Calculations with LDA, carried out in ABINIT, provided the minimum direct gap, mean nearest-neighbour distance and effective electron mass of the 8 crystals that contain phosphorus given in the table.

\begin{tabular}{lrrrr}
\hline
crystal & structure & minimum direct gap (eV) & mean nearest-neighbour distance (Å) & electron mass (mₑ) \\
\hline
Al2BAsP2 & I-4m2 & 0.7 & 2.21 & 0.3 \\
B3AsP2 & P3m1 & 2.6 & 1.95 & 0.3 \\
GaP & zinc blende & 1.9 & 2.33 & 0.3 \\
KCdP & P4/nmm & 0.6 & 2.87 & 0.1 \\
TaRuP & half-Heusler & 1.7 & 2.49 & 0.3 \\
BPO4 & I-4 & 7.8 & 1.46 & 0.6 \\
Al2AsP & R3m & 2.1 & 2.37 & 0.3 \\
ZrCoP & half-Heusler & 2.0 & 2.42 & 2.5 \\
\hline
\end{tabular}

With 2.87 Å, KCdP has the largest mean nearest-neighbour distance of all crystals in the table, whereas the mean nearest-neighbour distance of BPO4 is smallest, at 1.46 Å. The mean nearest-neighbour distances and minimum direct gaps in the table are broadly anticorrelated: crystals with a larger mean nearest-neighbour distance mostly show a smaller minimum direct gap. This trend is not followed by ZrCoP and Al2BAsP2. For ZrCoP, the mean nearest-neighbour distance is 2.42 Å and the minimum direct gap is 2.0 eV, while for Al2BAsP2 they are 2.21 Å and 0.7 eV. Thus the mean nearest-neighbour distance of ZrCoP is larger, but its minimum direct gap is larger.